Films that contain tellurium: calculated minimum direct gap, ionisation energy and electron affinity

Calculations with the unnamed plane-wave code at the HSE06 level supply the minimum direct gap, ionisation energy and electron affinity of the 10 films that contain tellurium assembled in the table. Before these calculations, all structures were relaxed using r2SCAN.

```
crystal,crystal structure,film,minimum direct gap (eV),ionisation energy (eV),electron affinity (eV)
Cu2GeTeS2(100),Imm2,7.8 Å,1.2,5.600,4.44
La2SbTe3(100),P4/nmm,8.8 Å,0.6,4.919,4.29
Hg3TeS2(11-20),P3m1,6.6 Å,1.5,5.811,4.26
Cu2SnTe3(100),Imm2,4.3 Å,1.0,5.081,4.06
Cu2SiTe3(100),Imm2,4.2 Å,1.5,5.223,3.71
ZnHg2Te3(010),Imm2,6.7 Å,1.7,5.432,3.69
ZnHg2TeS2(100),Imm2,4.3 Å,2.5,6.025,3.52
BaMo3Te3(0001),P6_3/m,4.6 Å,1.6,5.016,3.40
MgZn2Cd2Te5(11-20),R3m,6.7 Å,2.6,5.826,3.31
Zn5Te4Se(11-20),R3m,8.5 Å,2.7,5.820,3.15
```

In most of these crystals a larger electron affinity is matched by a smaller minimum direct gap, although this holds as a tendency rather than a rule. One departure from the trend concerns Cu2GeTeS2(100) and La2SbTe3(100). Although the electron affinity of Cu2GeTeS2(100) is larger, at 4.44 eV compared with 4.29 eV, its minimum direct gap is larger, 1.2 eV against 0.6 eV. Although the electron affinities of La2SbTe3(100) (4.29 eV) and Hg3TeS2(11-20) (4.26 eV) are almost equal, their minimum direct gaps differ markedly, at 0.6 eV and 1.5 eV.